# Crystals of space group P4/mmm: elastic constant C12, Young's modulus, density and elastic constant C44

This exercise uses 20 crystals of space group P4/mmm. Their elastic constant C12, Young's modulus, density and elastic constant C44 come from calculations with MACE-MPA-0+D3(BJ) in MACE 0.3.16.

| crystal | C12 (GPa) | Young's modulus (GPa) | density (g/cm³) | C44 (GPa) |
|---|---|---|---|---|
| TiSnPb2O6 | 118.30 | 219.72 | 8.7 | 82.5 |
| BaSr2Hf3O9 | 84.25 | 252.73 | 7.7 | 85.9 |
| TiPbSeO2 | 118.40 | 140.59 | 7.5 | 24.3 |
| Cs2TaNbO6 | 93.73 | 270.24 | 7.4 | 106.3 |
| ZrAl2PbO6 | 130.50 | 295.23 | 7.2 | 132.4 |
| La2ZnSiO6 | 127.29 | 239.67 | 6.9 | 76.8 |
| Ba2InSbO6 | 73.23 | 189.29 | 6.9 | 70.1 |
| Ba2YBiO6 | 95.87 | 164.50 | 6.8 | 53.0 |
| Sr2HfTiO6 | 120.68 | 264.29 | 6.3 | 94.0 |
| KLaSn2O6 | 77.63 | 217.83 | 6.3 | 74.6 |
| BaCaSn2O6 | 89.27 | 211.99 | 6.2 | 71.2 |
| Ba2YNbO6 | 100.27 | 189.15 | 5.9 | 63.8 |
| BaZrAl2O6 | 154.66 | 289.34 | 5.9 | 131.3 |
| NaTaSO2 | 71.32 | 201.87 | 5.8 | 46.7 |
| SrZrAl2O6 | 134.75 | 326.59 | 5.4 | 141.7 |
| BaTiSO2 | 138.70 | 170.79 | 5.2 | 54.1 |
| BaSrSeO | 42.14 | 74.14 | 5.0 | 20.9 |
| LiAgCl2 | 33.57 | 33.90 | 3.9 | 10.8 |
| CsRbPb2Cl6 | 9.84 | 25.37 | 3.9 | 5.2 |
| Cs2BaPbCl6 | 6.73 | 23.19 | 3.4 | 4.2 |

- SrZrAl2O6 has the highest Young's modulus in the table, 326.59 GPa. The lowest Young's modulus belongs to Cs2BaPbCl6, with 23.19 GPa.
- There is a trend. A higher Young's modulus tends to go with a higher elastic constant C44.
- Not every pair follows the trend. Take NaTaSO2 and Ba2YNbO6, with a Young's modulus of 201.87 GPa and 189.15 GPa. The elastic constant C44 values are 46.7 GPa and 63.8 GPa. So the elastic constant C44 of NaTaSO2 is lower, against the trend.
- The mean Young's modulus is 27.49 GPa for the 3 crystals that contain chlorine. For the others it is 218.70 GPa.